Listed here are 10 crystals that contain tin together with their densities of states near the Fermi level, which were computed with RPBE using GPAW 26.7.0. The crystal structures used here had been relaxed beforehand with rev-vdW-DF2. The column of mean atomic masses is taken from the formulas and does not come from the calculations.

```
crystal             DOS within 0.2 eV of the Fermi level (states/eV per atom)  mean atomic mass (u)
Si2Ge2SnC (P3m1)                                                          0.3                    55
V2Ge2SnC (P3m1)                                                           0.7                    63
ReSnS4 (P3m1)                                                             0.4                    72
Zr2Ge2SnC (P3m1)                                                          0.6                    76
ReSnSeS3 (P3m1)                                                           0.4                    80
MoSnSe4 (P-6m2)                                                           0.3                    88
SnSe (NiAs type)                                                          0.2                    99
Cd2Sn2Te3Se (Pmm2)                                                        0.2                   116
MoSnTe4 (P-6m2)                                                           0.4                   121
ReSnTe4 (P3m1)                                                            0.8                   136
```

A mean density of states near the Fermi level of 0.3 states/eV per atom is found for the 4 crystals that contain selenium, against 0.5 states/eV per atom for all other entries. The values give no clear sign that the density of states near the Fermi level depends on the mean atomic mass here.